**Calculated density of states near the Fermi level and work function of films with (110) faces**

Values of density of states near the Fermi level and work function are given for 9 films with (110) faces. All were obtained from PBEsol calculations performed with Quantum ESPRESSO 7.5.

| crystal | crystal structure | film | DOS within 0.2 eV of the Fermi level (states/eV per atom) | work function (eV) |
|---|---|---|---|---|
| ZrSi(110) | Cmcm | 3.5 Å | 0.97 | 3.1 |
| HfAlRu2(110) | – | 9 Å, Al at the surface | 0.55 | 4.7 |
| Fe3Co2Ni(110) | P4/mmm | 6.0 Å | 0.78 | 4.9 |
| NiH(110) | rock salt | 11.7 Å | 0.54 | 4.6 |
| ZrRu(110) | CsCl type | 11.4 Å | 0.68 | 4.2 |
| ScNbGa2(110) | P4/mmm | 6.1 Å | 0.94 | 3.9 |
| Ti(110) | fcc | 22.9 Å | 1.62 | 3.4 |
| AlSb(110) | – | 8 Å, Sb at the surface | 0.40 | 4.9 |
| ScAg(110) | CsCl type | 7.2 Å | 1.20 | 3.6 |

Where the work function is larger, the density of states near the Fermi level is mostly lower. Contrary to this tendency, the density of states near the Fermi level of Fe3Co2Ni(110) (0.78 states/eV per atom) is higher than that of NiH(110) (0.54 states/eV per atom), even though the work function of Fe3Co2Ni(110) (4.9 eV) is larger than that of NiH(110) (4.6 eV). The density of states near the Fermi level ranges from 0.40 states/eV per atom for AlSb(110) to 1.62 states/eV per atom for Ti(110).